The table below lists the lattice parameter c, volume per atom and band gap of 6 crystals of space group P31m, all calculated with r2SCAN+D4 in the unnamed code.

| crystal | c (Å) | volume per atom (Å³) | band gap (eV) |
|---|---|---|---|
| Mg3Zn2CdTe6 | 7.35 | 31.8 | 1.89 |
| In6As5N | 6.82 | 25.6 | 0.00 |
| Mg3Zn2CdSe6 | 6.76 | 25.2 | 2.17 |
| Mg3Zn2CdSe3S3 | 6.57 | 23.4 | 2.41 |
| MgZn3Cd2O6 | 5.38 | 13.1 | 1.14 |
| B6P5N | 5.11 | 10.5 | 0.99 |

The crystals follow one and the same order whether they are sorted by lattice parameter c or by volume per atom. Of all the crystals in the table, Mg3Zn2CdTe6 has the largest volume per atom at 31.8 Å³, while B6P5N has the smallest at 10.5 Å³.